## A table of calculated effective hole mass, effective electron mass and band gap for crystals that contain sulfur

We calculated the effective hole mass, effective electron mass and band gap of 9 crystals that contain sulfur with PBEsol, using VASP, and collected the results in the table below.

| crystal | hole mass (mₑ) | electron mass (mₑ) | band gap (eV) |
|---|---|---|---|
| Cd6Te4SeS (Cm) | 0.159 | 0.06 | 0.51 |
| Cd6TeSeS4 (R3) | 0.248 | 0.09 | 0.70 |
| MgCd2S3 (Pmn2_1) | 0.608 | 0.17 | 1.47 |
| In3SbS3 (R3c) | 0.703 | 0.27 | 0.94 |
| AlGa3TeSeS2 (P1) | 0.723 | 0.35 | 1.30 |
| Cu2BiSbS4 (Pmn2_1) | 2.810 | 0.58 | 0.55 |
| Ba3SnS5 (I4/mcm) | 0.736 | 0.64 | 1.58 |
| ZrSnSe2S2 (P-4) | 1.047 | 0.67 | 0.98 |
| Y3BiSeSO4 (Amm2) | 1.360 | 0.97 | 1.97 |

Of the crystals listed, Y3BiSeSO4 had the largest effective electron mass (0.97 mₑ) and Cd6Te4SeS the smallest (0.06 mₑ). The effective hole mass tended to rise with the effective electron mass. The tendency did not hold for ZrSnSe2S2 compared with Cu2BiSbS4: with a larger effective electron mass (0.67 mₑ against 0.58 mₑ), ZrSnSe2S2 had a smaller effective hole mass, 1.047 mₑ against 2.810 mₑ. Grouping the crystals showed a mean effective electron mass of 0.11 mₑ for the 3 that contain cadmium, against 0.58 mₑ for all others. The band gaps obtained with PBEsol were likely smaller than those found by measurement, as is usual for this method.